For 19 crystals of space group Pm-3m, the minimum optical phonon frequency, maximum zone-centre phonon frequency without LO shift and mean nearest-neighbour distance were computed at the SevenNet-0 level in SevenNet and are listed here.

```
crystal   min. optical phonon at Γ (cm⁻¹)  max. phonon at Γ, no LO shift (cm⁻¹)  mean nearest-neighbour distance (Å)
MnSn3Te4                            -82.0                                  62.4                               3.1458
ZnSn3Te4                            -85.3                                  77.3                               3.1236
MgZn3Se4                             25.8                                 225.3                               2.7078
Pd3PtSi8                             56.3                                 235.7                               2.5239
Fe13Sn3                             -46.1                                 246.1                               2.4771
CoNi3W8                             -60.7                                 248.4                               2.4874
Ca3BiN                               79.3                                 272.8                               2.6633
BaSr3O4                              84.2                                 274.3                               2.6640
Lu3ScS4                              70.4                                 287.4                               2.6745
Pd3RuSi8                            -30.1                                 288.4                               2.4446
Zr3HfN4                              50.6                                 358.3                               2.2990
Ca3PN                               105.5                                 363.7                               2.5488
Ca3PF3                              -96.6                                 388.4                               2.6663
Zr3CrN4                            -131.4                                 409.9                               2.2658
Li3BrO                              156.7                                 450.0                               2.1639
Mg3CuO4                             170.8                                 461.5                               2.1224
Ta3VC4                               79.8                                 550.8                               2.2131
Ti3VC4                              173.8                                 605.7                               2.1467
Cr3GaP                             -144.5                                 663.7                               2.2883
```

MnSn3Te4 came out with the largest mean nearest-neighbour distance, 3.1458 Å, while Mg3CuO4 had the smallest mean nearest-neighbour distance, 2.1224 Å. The mean nearest-neighbour distance and the maximum zone-centre phonon frequency without LO shift mostly moved in opposite directions: where the mean nearest-neighbour distance was larger, the maximum zone-centre phonon frequency without LO shift was usually lower.

Ca3PF3 and Fe13Sn3 went against the tendency. The mean nearest-neighbour distance was larger for Ca3PF3 (2.6663 Å) than for Fe13Sn3 (2.4771 Å), while the maximum zone-centre phonon frequency without LO shift of Ca3PF3 (388.4 cm⁻¹) was higher than that of Fe13Sn3 (246.1 cm⁻¹). Lu3ScS4 and Pd3PtSi8 also went against the trend: Lu3ScS4 had the larger mean nearest-neighbour distance (2.6745 Å against 2.5239 Å), yet its maximum zone-centre phonon frequency without LO shift was higher than that of Pd3PtSi8 (287.4 cm⁻¹ against 235.7 cm⁻¹). Although their mean nearest-neighbour distances were close, 2.2990 Å for Zr3HfN4 and 2.2883 Å for Cr3GaP, the maximum zone-centre phonon frequency without LO shift differed clearly: 358.3 cm⁻¹ against 663.7 cm⁻¹. In the phonon table, negative frequencies stood for imaginary ones, which meant that the structure was not stable in this form.